Calculated density of states near the Fermi level and Fermi velocity of crystals that contain platinum

The following table gives density of states near the Fermi level and Fermi velocity for 9 crystals that contain platinum. These are calculated values, obtained with FLEUR MaX-R8.1 at the WC level. The crystal structures were relaxed beforehand with r2SCAN. The mean atomic mass is not a calculated result: it follows directly from the chemical formula.

```
crystal	DOS within 0.2 eV of the Fermi level (states/eV per atom)	mean atomic mass (u)	mean Fermi velocity (×10⁵ m/s)
FeNiPdPt (P2/m)	0.99	104.0	3.032
Mn2CoPt (P4/mmm)	0.53	91.0	3.437
PtRu (WC type)	1.39	148.1	3.585
PtRh3 (I4/mmm)	1.50	126.0	4.023
AgPtW2 (Pmm2)	0.52	167.7	4.214
PtRu3 (Cu3Au type)	1.02	124.6	6.031
PtAs (NiAs type)	0.50	135.0	6.624
AlCuAgPt (Pmmm)	0.36	98.4	7.221
MgPt (R-3m)	0.44	109.7	8.061
```

On the whole, crystals with a higher density of states near the Fermi level have a lower Fermi velocity. This does not hold for every pair. PtRh3 has the higher density of states near the Fermi level (1.50 states/eV per atom against 0.99 states/eV per atom for FeNiPdPt), yet its Fermi velocity is higher: 4.023 ×10⁵ m/s against 3.032 ×10⁵ m/s.